# Calculated electron affinity and ionisation energy of films with (11-20) faces that contain carbon

For each of 7 films with (11-20) faces that contain carbon, the file records the electron affinity and ionisation energy as calculated with LDA using VASP 6.6.1. Geometry relaxation was done separately with PBE, and the resulting structures were used as they stood.

```
crystal         crystal structure    film  electron affinity (eV)  ionisation energy (eV)
In2CS(11-20)                  R3m  11.5 Å                     4.8                   5.047
GePb3C2(11-20)               P3m1   8.0 Å                     4.4                   4.489
TiSi3C4(11-20)               P3m1   7.8 Å                     4.2                   4.963
Al2CS(11-20)                 P3m1   5.2 Å                     4.0                   4.775
LiBC(11-20)              P6_3/mmc   5.5 Å                     3.7                   4.445
HfSiC2(11-20)                 R3m   9.9 Å                     3.3                   4.020
KCaCO3F(11-20)              P-6m2   5.2 Å                     2.0                   5.923
```

At 5.923 eV, the ionisation energy of KCaCO3F(11-20) is the highest in the table, whereas that of HfSiC2(11-20), at 4.020 eV, is the lowest. The ionisation energy of a crystal here gives little indication of its electron affinity.